## Crystals that contain boron: band gap and effective electron mass

What follows is a table of 7 crystals that contain boron. The band gap and effective electron mass in it were calculated at the PBEsol level with PySCF 2.15.1. Before these calculations, the structures had been relaxed with a different method, r2SCAN.

| crystal | structure | band gap (eV) | electron mass (mₑ) |
|---|---|---|---|
| B3AsP2 | P3m1 | 1.0 | 0.30 |
| GaB3N4 | P-43m | 3.6 | 0.50 |
| GaB2PN2 | P3m1 | 0.7 | 0.40 |
| B3Sb2As | P3m1 | 0.6 | 0.29 |
| B3P2N | P3m1 | 0.8 | 0.39 |
| Al2BAsP2 | I-4m2 | 0.6 | 0.32 |
| InB2PN2 | P3m1 | 0.3 | 0.20 |

If you sort by effective electron mass, GaB3N4 comes out on top with 0.50 mₑ and InB2PN2 at the bottom with 0.20 mₑ. Effective electron mass and band gap broadly move in the same direction in this set: a larger effective electron mass tends to come with a larger band gap. GaB2PN2 and B3AsP2 go against the trend. The effective electron mass is larger for GaB2PN2 (0.40 mₑ versus 0.30 mₑ), but the band gap of GaB2PN2 (0.7 eV) is smaller than that of B3AsP2 (1.0 eV). Keep in mind that PBEsol tends to give band gaps below the measured values.